For 8 crystals of space group R3 that contain selenium, the formation energy and band gap were calculated in Quantum ESPRESSO 7.5 with PBE. The results are tabulated here. Mean atomic mass is taken from the formula, not from the calculations.

```
crystal      formation energy (eV/atom)  band gap (eV)  mean atomic mass (u)
NaLiNb2Se6                      -0.7270          0.547                    69
AlGa2InSe6                      -0.5001          0.000                    76
GaIn3Se6                        -0.4410          0.000                    89
La2AlGaSe6                      -1.2181          1.932                    85
NaLiTaNbSe6                     -0.7356          0.572                    78
Li2TaNbSe6                      -0.7563          0.377                    76
Pd4SeS7                         -0.1987          0.000                    61
NaLiTa2Se6                      -0.7291          0.661                    87
```

Where the band gap is larger, the formation energy is usually lower. One case against the trend: for NaLiTa2Se6 the band gap is 0.661 eV and the formation energy is -0.7291 eV/atom, for Li2TaNbSe6 the band gap is 0.377 eV and the formation energy is -0.7563 eV/atom. The larger band gap here comes with the higher formation energy.